Computed density and volume per atom across crystals of space group P3m1

For 12 crystals of space group P3m1, we calculated density and volume per atom with rev-vdW-DF2, using CP2K. The results are given in the following table. The mean atomic mass listed in the table is not a calculated result. It follows directly from the chemical formula.

```
crystal      density (g/cm³)  volume per atom (Å³)  mean atomic mass (u)
AlBCS                   2.82                 12.06                    20
Si5Ge2C3                3.76                 14.22                    32
ZrMoTeS3                5.26                 21.63                    68
Nb3WSeS7                5.48                 19.33                    64
Si4GePb2C5              6.21                 14.70                    55
GeSn6C5                 6.28                 18.63                    70
TiMoTe2Se2              6.38                 24.17                    93
WMoSeS3                 6.77                 18.59                    76
Hf2TiTe2Se4             6.89                 26.14                   108
NbWTe2S2                7.23                 22.83                    99
WMoTe2S2                7.67                 21.62                   100
TaWSe2S2                8.06                 20.16                    98
```

Of all entries, AlBCS shows the smallest volume per atom, 12.06 Å³, and Hf2TiTe2Se4 the largest, 26.14 Å³. The mean atomic mass and the volume per atom tend to rise together: a higher mean atomic mass usually comes with a larger volume per atom. Against this trend, WMoTe2S2 has a higher mean atomic mass than TiMoTe2Se2 (100 u versus 93 u), and still the volume per atom of WMoTe2S2 is smaller: 21.62 Å³ against 24.17 Å³. A further exception appears for WMoSeS3 and ZrMoTeS3. Here WMoSeS3 has a higher mean atomic mass, 76 u compared with 68 u, but a volume per atom that is smaller, 18.59 Å³ compared with 21.63 Å³. Averaged over the 4 crystals that contain carbon, the volume per atom is 14.90 Å³. For the remaining crystals the average is 21.81 Å³.